Set: 6 crystals of space group I-4m2. Quantities: volume per atom, bulk modulus and static permittivity. Source: PBEsol calculations in the unnamed plane-wave code.

| crystal | volume per atom (Å³) | bulk modulus (GPa) | static relative permittivity |
|---|---|---|---|
| ZrHfO4 | 14.1 | 187.0 | 14.53 |
| Th2SiGeO8 | 13.8 | 170.3 | 13.88 |
| LuScAs2O8 | 12.0 | 148.7 | 12.17 |
| AlGa4P5 | 20.2 | 85.4 | 12.19 |
| Be4CdTe5 | 24.2 | 55.8 | 9.54 |
| Mg2Zn2CdTe5 | 31.3 | 42.2 | 10.09 |

In most cases, where the bulk modulus is higher, the static permittivity is higher. LuScAs2O8 goes against this. Its bulk modulus is higher than that of AlGa4P5 (148.7 GPa against 85.4 GPa). Yet its static permittivity is lower (12.17 against 12.19). Among the 3 crystals that contain oxygen, the mean static permittivity is 13.53. Among the others it is 10.61.